**Calculated elastic constant C11, minimum optical phonon frequency and volume per atom of crystals that contain nitrogen**

The following values of the elastic constant C11, minimum optical phonon frequency and volume per atom refer to 20 crystals that contain nitrogen and were obtained from PBEsol calculations performed with VASP.

```json
[
  {"crystal": "TaW2CN2", "structure": "P-6m2", "C11 (GPa)": 719.2, "min. optical phonon at Γ (cm⁻¹)": 122.73, "volume per atom (Å³)": 10.33},
  {"crystal": "NbVN2", "structure": "P-6m2", "C11 (GPa)": 604.2, "min. optical phonon at Γ (cm⁻¹)": 254.35, "volume per atom (Å³)": 9.56},
  {"crystal": "TiNb2N3", "structure": "P-6m2", "C11 (GPa)": 575.6, "min. optical phonon at Γ (cm⁻¹)": 166.55, "volume per atom (Å³)": 10.28},
  {"crystal": "ZrSi5N8", "structure": "R-3m", "C11 (GPa)": 540.5, "min. optical phonon at Γ (cm⁻¹)": 95.76, "volume per atom (Å³)": 9.23},
  {"crystal": "Ti2MoN3", "structure": "I4/mmm", "C11 (GPa)": 519.4, "min. optical phonon at Γ (cm⁻¹)": 100.22, "volume per atom (Å³)": 9.50},
  {"crystal": "Hf3InN4", "structure": "Pm-3m", "C11 (GPa)": 489.0, "min. optical phonon at Γ (cm⁻¹)": 122.74, "volume per atom (Å³)": 11.78},
  {"crystal": "Zr2HfN3", "structure": "P-3m1", "C11 (GPa)": 484.0, "min. optical phonon at Γ (cm⁻¹)": 125.58, "volume per atom (Å³)": 11.65},
  {"crystal": "SiGe4SnN8", "structure": "R3m", "C11 (GPa)": 469.7, "min. optical phonon at Γ (cm⁻¹)": 149.01, "volume per atom (Å³)": 10.21},
  {"crystal": "Ti3N2", "structure": "R-3m", "C11 (GPa)": 412.9, "min. optical phonon at Γ (cm⁻¹)": 138.80, "volume per atom (Å³)": 10.94},
  {"crystal": "YScN2", "structure": "P4/nmm", "C11 (GPa)": 368.3, "min. optical phonon at Γ (cm⁻¹)": 136.62, "volume per atom (Å³)": 12.85},
  {"crystal": "Hf2AlN", "structure": "P6_3/mmc", "C11 (GPa)": 318.1, "min. optical phonon at Γ (cm⁻¹)": 58.98, "volume per atom (Å³)": 15.37},
  {"crystal": "Hf3Si3N8", "structure": "R3", "C11 (GPa)": 253.6, "min. optical phonon at Γ (cm⁻¹)": 83.39, "volume per atom (Å³)": 11.47},
  {"crystal": "Mg2Ni3N", "structure": "R-3m", "C11 (GPa)": 245.6, "min. optical phonon at Γ (cm⁻¹)": -311.74, "volume per atom (Å³)": 11.40},
  {"crystal": "Nb2AlN", "structure": "R-3m", "C11 (GPa)": 226.4, "min. optical phonon at Γ (cm⁻¹)": 102.16, "volume per atom (Å³)": 13.93},
  {"crystal": "LiCdN", "structure": "half-Heusler", "C11 (GPa)": 200.3, "min. optical phonon at Γ (cm⁻¹)": 299.22, "volume per atom (Å³)": 12.48},
  {"crystal": "Y3CdN", "structure": "Pm-3m", "C11 (GPa)": 175.7, "min. optical phonon at Γ (cm⁻¹)": 100.45, "volume per atom (Å³)": 21.67},
  {"crystal": "CaMg2AsN", "structure": "P4/mmm", "C11 (GPa)": 168.1, "min. optical phonon at Γ (cm⁻¹)": -64.73, "volume per atom (Å³)": 16.93},
  {"crystal": "LaMgBN", "structure": "P4/nmm", "C11 (GPa)": 143.3, "min. optical phonon at Γ (cm⁻¹)": 97.84, "volume per atom (Å³)": 15.40},
  {"crystal": "AlIn2As2N", "structure": "I-4m2", "C11 (GPa)": 134.2, "min. optical phonon at Γ (cm⁻¹)": 60.06, "volume per atom (Å³)": 21.66},
  {"crystal": "LiCSN", "structure": "R3m", "C11 (GPa)": 16.9, "min. optical phonon at Γ (cm⁻¹)": 98.04, "volume per atom (Å³)": 20.31}
]
```

In general, a higher elastic constant C11 goes together with a smaller volume per atom in this set, although the relation is not strict. An exception is TaW2CN2 compared with Ti2MoN3: its elastic constant C11 is higher, 719.2 GPa against 519.4 GPa, yet its volume per atom, 10.33 Å³, is larger than the 9.50 Å³ of Ti2MoN3. Of all entries, the elastic constant C11 is highest for TaW2CN2 and lowest for LiCSN, the values being 719.2 GPa and 16.9 GPa respectively. For the subset of 3 crystals that contain magnesium, the average elastic constant C11 amounts to 185.7 GPa, whereas the other crystals give an average of 382.8 GPa.

Negative entries in this table of phonon frequencies represent imaginary frequencies. Where such a value appears, the structure is not stable in the form considered.